## Computed density and mean nearest-neighbour distance for crystals of space group P6/mmm

This table covers 12 crystals of space group P6/mmm. It shows the density and mean nearest-neighbour distance of each. The values were computed with PET-MAD-S 1.6, using UPET.

```
crystal	density (g/cm³)	mean nearest-neighbour distance (Å)
KAs4BrO6	3.93	2.064
YHg2	11.34	2.966
HfBe5	6.12	2.235
KAs4ClO6	3.65	2.058
Hg	12.25	3.145
BaSrAu10	13.85	2.903
KAs4IO6	4.15	2.074
PtSn	12.37	2.804
NbAu2	15.62	2.711
Sn	7.18	3.019
Li3N	1.33	2.008
LaCu5	8.31	2.575
```

Crystals with a larger mean nearest-neighbour distance mostly have a higher density as well. This is a tendency, not a strict rule. Sn and NbAu2 go against this tendency. Sn has the larger mean nearest-neighbour distance, 3.019 Å against 2.711 Å. Yet its density is lower, 7.18 g/cm³ against 15.62 g/cm³. YHg2 and PtSn likewise go against the tendency. The mean nearest-neighbour distance of YHg2 (2.966 Å) is larger than that of PtSn (2.804 Å). Even so, the density of YHg2 (11.34 g/cm³) is lower than that of PtSn (12.37 g/cm³).